### Volumes per atom of crystals of three elements

For 9 crystals of three elements, volumes per atom were computed. The method was vdW-DF-C09, and the program was SIESTA. The table shows the results. The mean atomic mass follows directly from the formula. It was not calculated.

```
crystal   structure  volume per atom (Å³)  mean atomic mass (u)
In2TeSe      P6_3mc                  32.5                 109.1
Pb5Te4S      I4/mmm                  32.5                 157.8
In5As2P3        R3m                  27.1                  81.7
InSbSe3        C2/m                  26.1                  94.7
LuCuSn       P6_3mc                  19.9                 119.1
Nb3MoS8        Pmm2                  18.5                  52.6
CoNi3Si8       C2/m                  13.1                  38.3
Al4Ni3Os      Im-3m                  12.4                  59.3
Si3SnO8        C2/m                   9.0                  27.6
```

The mean volume per atom is 28.6 Å³ for the 3 crystals that contain indium. It is 17.6 Å³ for the rest. Sorted by mean atomic mass, the crystals show a mostly rising volume per atom. A crystal with a higher mean atomic mass usually has a larger volume per atom. LuCuSn does not follow this. Its mean atomic mass is higher than that of In5As2P3, 119.1 u against 81.7 u. Yet its volume per atom is smaller: 19.9 Å³ against 27.1 Å³.